The table lists c-axis product of resistivity and mean free path, Fermi velocity and maximum zone-centre phonon frequency without LO shift for 9 crystals that contain copper. I calculated every value with r2SCAN, running the unnamed code.

| crystal | structure | c-axis product of resistivity and mean free path (×10⁻¹⁶ Ω m²) | mean Fermi velocity (×10⁵ m/s) | max. phonon at Γ, no LO shift (cm⁻¹) |
|---|---|---|---|---|
| NiCuRu2 | P3m1 | 8.74 | 3.3 | 279.55 |
| Cu2Mo | P6/mmm | 5.73 | 3.0 | 253.56 |
| Cu2Ir | CdI2 type | 8.92 | 4.3 | 251.51 |
| NiCu2Ag | P4/mmm | 8.52 | 5.0 | 240.09 |
| CuAuPd2 | P3m1 | 15.73 | 4.6 | 231.31 |
| AlCuAg2 | I-4m2 | 10.01 | 10.7 | 229.18 |
| CuAgRu | P3m1 | 12.39 | 4.1 | 227.54 |
| CuPdSnSb | P3m1 | 13.28 | 9.4 | 216.09 |
| La2CuPd | P4/mmm | 12.73 | 4.4 | 115.44 |

The highest maximum zone-centre phonon frequency without LO shift belongs to NiCuRu2 (279.55 cm⁻¹), while La2CuPd has the lowest (115.44 cm⁻¹). Broadly speaking, a crystal with a higher maximum zone-centre phonon frequency without LO shift has a smaller c-axis product of resistivity and mean free path, but the pattern is not strict.

CuAuPd2 and CuAgRu go the other way. The maximum zone-centre phonon frequency without LO shift is 231.31 cm⁻¹ for CuAuPd2 and 227.54 cm⁻¹ for CuAgRu, so higher for CuAuPd2, but the c-axis product of resistivity and mean free path of CuAuPd2 is larger, 15.73 ×10⁻¹⁶ Ω m² against 12.39 ×10⁻¹⁶ Ω m². On average, the maximum zone-centre phonon frequency without LO shift is 187.61 cm⁻¹ for the 3 crystals that contain palladium and 246.91 cm⁻¹ for the others. For CuAuPd2 and AlCuAg2, a similar maximum zone-centre phonon frequency without LO shift (231.31 cm⁻¹, 229.18 cm⁻¹) goes with a clearly different c-axis product of resistivity and mean free path (15.73 ×10⁻¹⁶ Ω m², 10.01 ×10⁻¹⁶ Ω m²).